I ran PBE calculations in Quantum ESPRESSO on 6 point defects in crystals that contain tantalum, and the table below collects their change in volume per atom and substitution energy.

```
crystal,crystal structure,defect,change in volume (%),substitution energy (eV)
Ta3NbC4,Pm-3m,"V-doped, cell of 32 atoms",-1.04,0.46
TaSiC2,P6_3mc,"N-doped, cell of 48 atoms",-0.34,-1.56
TaCo2,cubic Laves,"Ni-doped, cell of 24 atoms",0.13,-0.04
TaC,rock salt,"O-doped, cell of 32 atoms",0.47,-2.14
TaB2,P6/mmm,"Hf-doped, +0.75% biaxial strain in the (0001) plane, cell of 24 atoms",0.55,-1.11
Y2TaNbO8,C2,"La-doped, cell of 24 atoms",3.13,0.35
```

The change in volume per atom is largest for La-doped Y2TaNbO8 and smallest for V-doped Ta3NbC4, at 3.13 % and -1.04 % respectively. The change in volume per atom does not follow the substitution energy in any clear way here. Averaged over the 3 crystals that contain carbon, the change in volume per atom is -0.30 %, against 1.27 % for the rest. Neutral defects only. The energies assume atoms are exchanged with the pure elements.